The table lists the Debye temperature and Grüneisen parameter of 10 crystals of three elements. The values were calculated with r2SCAN in VASP.

```
crystal                elastic Debye temperature (K)  Grüneisen parameter at 300 K
HfRuSi (Pnma)                                 401.01                          1.57
Cd2TeSe (I-42d)                               171.20                          0.51
GaInN2 (Cm)                                   480.76                          0.79
TiSi3O8 (Pmmm)                               1060.08                          1.31
GeSiC2 (P-4m2)                                911.13                          0.80
GaAlN2 (Cm)                                   752.86                          0.77
Ni2SiGe3 (Pn-3m)                              354.18                          1.84
TaPtSi (Pnma)                                 317.76                          2.34
Ga3AlN4 (Cm)                                  682.78                          0.78
InNiSn (half-Heusler)                         287.50                          1.97
```

The lowest Debye temperature is found for Cd2TeSe, with 171.20 K. The highest is found for TiSi3O8, with 1060.08 K. These crystals show no clear trend in the Grüneisen parameter with the Debye temperature.